**Films that contain oxygen compared by surface energy and band gap**

Calculations with PBE in GPAW supplied the surface energy and band gap for the 6 films that contain oxygen listed here.

```
crystal	crystal structure	film	surface energy (J/m²)	band gap (eV)
ZrHfO4(010)	Pc	15.9 Å	1.2	3.76
MgZnO2(100)	Pmn2_1	6.6 Å	1.1	2.21
SnO2(001)	Pbcn	5.3 Å	1.2	0.83
MgO(100)	P4_2/mnm	13.9 Å	0.9	2.97
HfO2(001)	Pbca	5.1 Å	1.5	2.80
InCuO2(10-10)	R-3m	3.9 Å	1.2	0.00
```

The highest surface energy in the table belongs to HfO2(001) (1.5 J/m²), the lowest to MgO(100) (0.9 J/m²). No consistent connection between band gap and surface energy can be read from these values.